Calculated maximum atomic spin moment and maximum gap near the Fermi level of aluminium vacancies

The table lists maximum atomic spin moment and maximum gap near the Fermi level for 6 aluminium vacancies, calculated with LDA in VASP. The geometries come from an earlier relaxation with r2SCAN.

| crystal | crystal structure | defect | max. spin moment of an atom (μB) | max. gap near the Fermi level (eV) |
|---|---|---|---|---|
| Al2SiO5 | Pnma | Al vacancy (4-fold site), cell of 31 atoms | 0.64 | 4.601 |
| LuAl2GaO6 | R3 | Al vacancy (site 2 of 2), cell of 39 atoms | 0.35 | 3.848 |
| Al4GeO8 | C2/m | Al vacancy (4-fold site), cell of 25 atoms | 0.56 | 3.672 |
| Sc3Al4GaN8 | Cm | Al vacancy (site 1 of 4), cell of 31 atoms | 0.27 | 1.976 |
| AlAs | wurtzite | Al vacancy, cell of 35 atoms | 0.17 | 1.417 |
| Al3As2P | I-4m2 | Al vacancy (next to 4 As), cell of 29 atoms | 0.09 | 1.105 |

As maximum gap near the Fermi level rises, maximum atomic spin moment mostly rises too. Against this tendency, the maximum gap near the Fermi level of the Al vacancy in LuAl2GaO6 exceeds that of the Al vacancy in Al4GeO8 (3.848 eV against 3.672 eV), while its maximum atomic spin moment is smaller: 0.35 μB against 0.56 μB. Maximum gap near the Fermi level ranges from 1.105 eV for the Al vacancy in Al3As2P to 4.601 eV for the Al vacancy in Al2SiO5.